This table holds the band gaps for 7 crystals of space group R3m that contain selenium. None of it is measured: the numbers were computed with PBE+D3, using CP2K 2026.2. Keep in mind that the geometries were taken from a PBEsol relaxation done beforehand. The mean atomic mass is not a calculated result. It follows directly from the formula.

| crystal | mean atomic mass (u) | band gap (eV) |
|---|---|---|
| Na2Li2SeO | 25.8 | 1.60 |
| Zn2SeS | 60.4 | 1.51 |
| Mg2Zn2CdSe5 | 68.7 | 1.12 |
| Cd5SeS4 | 76.9 | 0.76 |
| ZnHgSeS | 94.3 | 0.27 |
| Cd2TeSe | 107.8 | 0.25 |
| CdHgTeSe | 129.9 | 0.00 |

No crystal in the table has a band gap above that of Na2Li2SeO (1.60 eV) or below that of CdHgTeSe (0.00 eV). The order by mean atomic mass is the order by band gap turned upside down, for every crystal in the table. Split the table in two: the 4 crystals that contain cadmium average 0.53 eV in band gap, and the rest average 1.13 eV.